## Bulk modulus, minimum optical phonon frequency and elastic constant C13 of crystals of space group I4mm

The table lists the bulk modulus, minimum optical phonon frequency and elastic constant C13 of 11 crystals of space group I4mm, calculated with MACE-MPA-0 in MACE. Unlike the other columns, the mean atomic mass comes from the formula alone.

| crystal | bulk modulus (GPa) | min. optical phonon at Γ (cm⁻¹) | mean atomic mass (u) | C13 (GPa) |
|---|---|---|---|---|
| FeCoNi | 172.8 | 133.9 | 57.8 | 141.60 |
| FeCoPt | 196.6 | 114.8 | 103.3 | 168.17 |
| TiNb2CN2 | 288.2 | 108.7 | 45.6 | 148.96 |
| SmYCuO4 | 145.7 | 105.8 | 52.4 | 69.95 |
| Co3IrRu | 241.6 | 105.6 | 94.0 | 197.29 |
| SmNiPtSi2 | 115.8 | 97.0 | 92.1 | 95.92 |
| CoNiIrSi6 | 175.8 | 92.0 | 53.2 | 160.41 |
| ZrTi3TaN5 | 264.4 | 84.7 | 48.6 | 151.81 |
| NiMoGe | 176.2 | 80.4 | 75.8 | 169.07 |
| Ca4SbAs | 33.4 | 73.9 | 59.5 | 16.83 |
| Ca4BiPO | 46.4 | 67.6 | 59.5 | 20.58 |

The bulk modulus is highest for TiNb2CN2 and lowest for Ca4SbAs, at 288.2 GPa and 33.4 GPa. Bulk modulus and elastic constant C13 tend to rise together, with a higher bulk modulus mostly paired with a higher elastic constant C13. One exception is TiNb2CN2. Its bulk modulus is higher than that of NiMoGe, 288.2 GPa against 176.2 GPa, but its elastic constant C13 is lower, 148.96 GPa against 169.07 GPa. Calculations of this kind do not show whether all these crystals can be made. Some exist only on paper.